This section reports calculated density of states near the Fermi level, volume per atom and formation energy for 15 crystals that contain gold. All values come from PBEsol calculations carried out in VASP 6.6.1.

```
crystal     structure  DOS within 0.2 eV of the Fermi level (states/eV per atom)  volume per atom (Å³)  formation energy (eV/atom)
FeCo2Ni4Au       Pmm2                                                        1.0                 11.33                        0.04
ZnAu2SnO4       P-3m1                                                        0.6                 13.88                       −0.76
VAu4O4          I-42m                                                        0.4                 14.88                       −0.74
AgAuRh2          P2/m                                                        1.4                 15.04                        0.21
MgAuPt4           P-6                                                        0.7                 15.44                       −0.32
InAgAuPd3        P3m1                                                        0.4                 16.06                       −0.31
InAu3           P-3m1                                                        0.4                 18.49                       −0.01
In2Au3           C2/m                                                        0.3                 19.38                       −0.15
InCoAuBi       Pmn2_1                                                        0.6                 19.90                        0.10
Zr2InAu2       P4/mbm                                                        0.6                 20.12                       −0.55
InAu3Sb          P2/m                                                        0.3                 21.57                       −0.07
MgInAu2Sn       P-6m2                                                        0.4                 21.99                       −0.35
AuPdSn8          C222                                                        0.4                 24.21                       −0.21
AgAuSn6Bi2         P2                                                        0.4                 25.89                       −0.04
InAuTe2          P3m1                                                        0.2                 32.85                       −0.13
```

The highest formation energy in the table belongs to AgAuRh2 (0.21 eV/atom). The lowest formation energy belongs to ZnAu2SnO4 (−0.76 eV/atom). Within this set, knowing the density of states near the Fermi level of a crystal says little about its formation energy.

Calculations of this kind do not show whether all of these crystals can be made, and some exist only on paper.